Computed band gap and surface energy for films with (11-20) faces

For 12 films with (11-20) faces, the following table gives the band gap and surface energy as calculated with PBE in GPAW 26.7.0.

| crystal | crystal structure | film | band gap (eV) | surface energy (J/m²) |
|---|---|---|---|---|
| MgSiO3(11-20) | R-3 | 4.8 Å | 3.650 | 1.2 |
| MgZnSe2(11-20) | P3m1 | 10.4 Å | 2.171 | 0.3 |
| AlGaSbP(11-20) | R3m | 4.2 Å | 1.748 | 0.4 |
| ZnSnAs2(11-20) | P3m1 | 8.4 Å | 0.536 | 0.4 |
| AlInSbP(11-20) | P3m1 | 6.4 Å | 0.341 | 0.3 |
| InCuO2(11-20) | P6_3/mmc | 6.7 Å | 0.293 | 0.8 |
| Hg(11-20) | P6/mmm | 8.4 Å | 0.000 | 0.1 |
| Cd2SeS(11-20) | R-3m | 5.9 Å | 0.000 | 0.6 |
| Rb6AsP(11-20) | P-6m2 | 9.2 Å | 0.000 | 0.2 |
| CuPt(11-20) | WC type | 5.5 Å | 0.000 | 1.8 |
| SiC(11-20) | P3m1 | 6.2 Å | 0.000 | 2.5 |
| InAg(11-20) | WC type | 4.9 Å | 0.000 | 0.5 |

Sorting by surface energy leaves the band gap scattered without a clear pattern. The surface energy ranges from 0.1 J/m² for Hg(11-20) up to 2.5 J/m² for SiC(11-20).